### Calculated ionisation energy, electron affinity and band gap for films with (100) faces

For 8 films with (100) faces, I calculated ionisation energy, electron affinity and band gap with HSE06@PBE in GPAW, and the table collects them. For the structures themselves, a prior relaxation with PBEsol was used.

| crystal | crystal structure | film | ionisation energy (eV) | electron affinity (eV) | band gap (eV) |
|---|---|---|---|---|---|
| Al2InAs3(100) | I-4m2 | 4.1 Å | 5.698 | 3.438 | 2.3 |
| InAlN2(100) | Pmn2_1 | 9.9 Å | 6.353 | 3.936 | 2.4 |
| LiGaSeS(100) | Pmn2_1 | 9.7 Å | 6.420 | 3.471 | 2.9 |
| LiGaS2(100) | Pmn2_1 | 5.7 Å | 6.890 | 3.633 | 3.3 |
| TaNO(100) | C2/m | 6.2 Å | 8.143 | 4.309 | 3.8 |
| ZrSiO4(100) | I-4m2 | 9.3 Å | 6.640 | 2.219 | 4.4 |
| Al2B3N5(100) | C2 | 9.4 Å | 6.517 | 1.568 | 4.9 |
| SrBrF(100) | P4/nmm | 4.2 Å | 7.906 | 1.979 | 5.9 |

Mostly, the crystals with a larger band gap also show a higher ionisation energy. Al2B3N5(100) goes against this: its band gap is larger than that of LiGaS2(100) (4.9 eV against 3.3 eV), yet its ionisation energy is lower, 6.517 eV against 6.890 eV. Of all entries, SrBrF(100) shows the largest band gap, 5.9 eV, and Al2InAs3(100) the smallest, 2.3 eV.